Calculated gap between filled and empty levels and defect formation energy of point defects in crystals that contain aluminium

For 19 point defects in crystals that contain aluminium, the gap between filled and empty levels and defect formation energy were obtained from r2SCAN calculations carried out with GPAW 26.7.0, and the results are collected in the following table.

```
crystal      crystal structure                                                     defect  gap between filled and empty levels (eV)  defect formation energy (eV)
Al2AsP                     R3m                          Li interstitial, cell of 29 atoms                                      0.00                           0.5
NbAlPb2O6                 Pmm2                           H interstitial, cell of 31 atoms                                      0.00                           1.4
AlInSbP                   Pmm2                        In-on-Sb antisite, cell of 32 atoms                                      0.13                           1.7
Al8SbAs7                    Pm                           H interstitial, cell of 33 atoms                                      0.00                           2.0
AlGa5As6                  P3m1          As-on-Ga antisite (site 5 of 5), cell of 36 atoms                                      0.51                           2.3
AlF3                      R-3c                           H interstitial, cell of 33 atoms                                      4.47                           2.8
AlGa5Sb2As4                 Cm                 As vacancy (site 2 of 4), cell of 23 atoms                                      0.00                           2.9
AlIn5As6                  P3m1                          Al interstitial, cell of 37 atoms                                      0.00                           2.9
AlN                   wurtzite                           H interstitial, cell of 37 atoms                                      0.86                           3.0
Sc2Al3InN6                  Cm  N vacancy (next to 2 Al, 2 In and 2 Sc), cell of 35 atoms                                      0.00                           3.3
Al2Ru                     Fddd                               Al vacancy, cell of 23 atoms                                      0.00                           3.5
AlInO3                      Cm          In-on-Al antisite (4-fold site), cell of 30 atoms                                      2.28                           3.6
AlIn2N3                     Cm                          Cu interstitial, cell of 37 atoms                                      0.00                           3.9
Al4BAs5                    R3m                 As vacancy (site 3 of 5), cell of 29 atoms                                      0.00                           4.0
AlInP2                   P-4m2                 P vacancy (next to 4 Al), cell of 31 atoms                                      0.00                           4.6
AlIn5N6                   P3m1                 In vacancy (site 2 of 5), cell of 35 atoms                                      0.19                           6.5
Al3B5N8                     Cm                  N vacancy (site 7 of 8), cell of 31 atoms                                      0.00                           6.6
ScAl3O6                     Cm        O vacancy (next to 1 Al and 2 Sc), cell of 29 atoms                                      1.57                           6.8
AlBN2                     P3m1                         N-on-Al antisite, cell of 36 atoms                                      2.36                           7.3
```

In these data the defect formation energy shows no consistent dependence on the gap between filled and empty levels. Defect energies are for neutral defects, with atoms exchanged with the pure elements.